The table lists the minimum direct gap and density of 13 crystals of three elements, calculated with AM05 in SIESTA 5.4.2.

| crystal | structure | minimum direct gap (eV) | density (g/cm³) |
|---|---|---|---|
| RbNbO3 | Amm2 | 2.885 | 5.56 |
| MgTiS3 | P1 | 0.249 | 2.82 |
| BaPbO3 | Imma | 0.300 | 8.00 |
| Mg2ZnS3 | P-3m1 | 2.178 | 3.40 |
| ZrTiO4 | I-4m2 | 2.533 | 4.38 |
| ScInN2 | R-3m | 2.429 | 6.50 |
| Si3GeO8 | P3 | 4.635 | 2.50 |
| AgSbSe2 | P3m1 | 0.514 | 5.41 |
| KSnAs | P6_3mc | 0.451 | 4.05 |
| Ca3BiP | P-6m2 | 0.280 | 3.33 |
| AlCoO3 | R-3 | 1.021 | 5.21 |
| MgBeO2 | P3m1 | 4.355 | 2.81 |
| Zr3HfSe8 | P1 | 0.660 | 6.61 |

Of the crystals listed, BaPbO3 had the highest density (8.00 g/cm³) and Si3GeO8 the lowest (2.50 g/cm³). We found no systematic connection between the density and the minimum direct gap here. Grouping the crystals showed a mean density of 3.01 g/cm³ for the 3 that contain magnesium, against 5.16 g/cm³ for all others.